Table of volume per atom and density for crystals that contain arsenic

I ran PET-MAD-S 1.6 calculations in UPET 0.3.1 on 13 crystals that contain arsenic to get their volume per atom and density. The table gives the results. The mean atomic mass is determined by the formula and is not a computed result.

| crystal | volume per atom (Å³) | mean atomic mass (u) | density (g/cm³) |
|---|---|---|---|
| Na3AsP2H18 (P-3m1) | 9.14 | 9.3 | 1.696 |
| Al2Ga2AsP3 (Pm) | 20.97 | 45.2 | 3.575 |
| In2B2AsN3 (Cm) | 12.73 | 46.0 | 6.005 |
| Al2BAs3 (P3m1) | 19.86 | 48.3 | 4.034 |
| Al12SbAs9P2 (Pm) | 23.01 | 49.2 | 3.553 |
| Ga3AsP2 (Cmc2_1) | 21.07 | 57.7 | 4.545 |
| Al5Ga3As8 (P3m1) | 22.91 | 59.0 | 4.274 |
| Ga2AsP (F-43m) | 21.50 | 61.3 | 4.738 |
| RbZn2AsS (I-4m2) | 26.70 | 64.6 | 4.020 |
| As3Se2S (P-3m1) | 20.50 | 69.1 | 5.599 |
| Ga2InAs2P (P3m1) | 23.76 | 72.5 | 5.068 |
| AlIn4As2P3 (Cm) | 25.68 | 72.9 | 4.714 |
| K2AuAs (Cmcm) | 29.47 | 87.5 | 4.932 |

I see the mean atomic mass and the volume per atom rising together in most cases: a crystal with a higher mean atomic mass usually has a larger volume per atom. As3Se2S does not fit this: its mean atomic mass is higher than that of Al12SbAs9P2 (69.1 u against 49.2 u), yet its volume per atom is smaller (20.50 Å³ against 23.01 Å³).

Calculations like these do not show whether all of these crystals can be made, and some of them exist only on paper.